### Calculated maximum shift of a host atom and outward shift of the neighbours for point defects in crystals that contain titanium

The table lists 8 point defects in crystals that contain titanium. For each, it gives the maximum shift of a host atom and outward shift of the neighbours. All values were calculated with PET-OMat-S in UPET 0.3.1.

| crystal | crystal structure | defect | max. shift of a host atom (Å) | mean outward shift of neighbours (Å) |
|---|---|---|---|---|
| TiPbBi2O6 | R3 | Bi vacancy (site 2 of 2), cell of 29 atoms | 0.49 | 0.27 |
| TiNbRu2O8 | Cmm2 | Ru vacancy (site 2 of 2), cell of 23 atoms | 0.33 | 0.11 |
| TiPBr | – | P-on-Ti antisite, sheet, cell of 36 atoms | 0.12 | 0.07 |
| ZrTiN2 | P-6m2 | N vacancy, cell of 35 atoms | 0.12 | 0.04 |
| TiN | NiAs type | N vacancy, cell of 35 atoms | 0.11 | 0.05 |
| HfTi3O8 | P-4m2 | Hf-on-Ti antisite (site 1 of 2), cell of 48 atoms | 0.10 | 0.08 |
| TiCo2 | cubic Laves | Co vacancy, cell of 23 atoms | 0.07 | −0.06 |
| Ti3TaN4 | P-3m1 | Ta-on-Ti antisite (site 2 of 2), cell of 32 atoms | 0.04 | 0.02 |

A larger outward shift of the neighbours mostly goes with a larger maximum shift of a host atom. The link is not strict. Not every pair fits. The Hf-on-Ti antisite in HfTi3O8 has the larger outward shift of the neighbours, 0.08 Å compared with 0.04 Å for the N vacancy in ZrTiN2. Its maximum shift of a host atom, 0.10 Å, is smaller than the 0.12 Å of the N vacancy in ZrTiN2. Split the table into two groups. The 3 crystals that contain oxygen have a mean maximum shift of a host atom of 0.31 Å. The rest average 0.09 Å. Among these crystals, the Bi vacancy in TiPbBi2O6 has the largest maximum shift of a host atom. The Ta-on-Ti antisite in Ti3TaN4 has the smallest one.